# Computed distance to the site's neighbours and change in volume per atom of point defects in crystals that contain silicon

We report the distance to the site's neighbours and change in volume per atom of 12 point defects in crystals that contain silicon. All values were computed with r2SCAN in the unnamed plane-wave code.

| crystal | crystal structure | defect | mean distance to neighbours (Å) | change in volume (%) |
|---|---|---|---|---|
| In2Si2O7 | C2/m | 25% Nb | 1.902 | 5.86 |
| Sr3SiO | Pnma | S-doped, cell of 40 atoms | 2.808 | 4.12 |
| CoNi3Si4 | R3 | 25% Al | 2.564 | 1.79 |
| NiSi2 | fluorite | Mo-doped, cell of 48 atoms | 2.435 | 1.60 |
| Zr3Co2Ni2Si5 | Pmm2 | Ru-doped, cell of 24 atoms | 2.581 | 1.58 |
| SrSiO3 | cubic perovskite | Ge-doped, cell of 40 atoms | 1.896 | 1.50 |
| WSi2 | P6_222 | 5.56% S | 2.645 | 0.86 |
| Ti3VSi2Ge2 | Pmmm | 12.5% Al, −1.6% biaxial strain in the (001) plane | 2.735 | 0.35 |
| Cd2Si2As3P | C2 | Hg-doped, cell of 32 atoms | 2.634 | 0.03 |
| LaCu2Si2 | I4/mmm | Co-doped, cell of 25 atoms | 2.320 | −0.63 |
| Si | C2/m | P-doped, cell of 32 atoms | 2.344 | −0.65 |
| BaSi2 | CdI2 type | 16.7% Ta | 2.749 | −1.46 |

We find no clear trend between the change in volume per atom and the distance to the site's neighbours. We separate the 3 crystals that contain oxygen from the rest. Their mean change in volume per atom is 3.83 %, against 0.39 % for the others. At 5.86 %, In2Si2O7 with 25% Nb shows the largest change in volume per atom of the set. BaSi2 with 16.7% Ta shows the smallest, with −1.46 %.